Effective hole mass and minimum direct gap of crystals that contain magnesium

For 6 crystals that contain magnesium, the effective hole mass and minimum direct gap were obtained from r2SCAN+D3(BJ) calculations carried out in VASP, and the results are compiled below. All calculations were carried out on structures previously relaxed with PBE.

| crystal | structure | hole mass (mₑ) | minimum direct gap (eV) |
|---|---|---|---|
| MgCdSn2O6 | R3 | 2.28 | 2.28 |
| Mg6HgTe7 | R3m | 0.29 | 1.13 |
| MgSiO3 | C2/m | 2.71 | 5.49 |
| MgZnCdS3 | P3m1 | 0.57 | 2.10 |
| MgGeO3 | C2/m | 2.99 | 3.38 |
| Mg2Cd3HgTe6 | Cm | 0.28 | 1.22 |

The effective hole masses range from 0.28 mₑ for Mg2Cd3HgTe6 to 2.99 mₑ for MgGeO3. A broad positive correlation between effective hole mass and minimum direct gap is observed, with a larger effective hole mass mostly going together with a larger minimum direct gap. This tendency is not followed by Mg6HgTe7 and Mg2Cd3HgTe6. Although the effective hole mass of Mg6HgTe7 is larger (0.29 mₑ against 0.28 mₑ), its minimum direct gap of 1.13 eV is smaller than the 1.22 eV of Mg2Cd3HgTe6.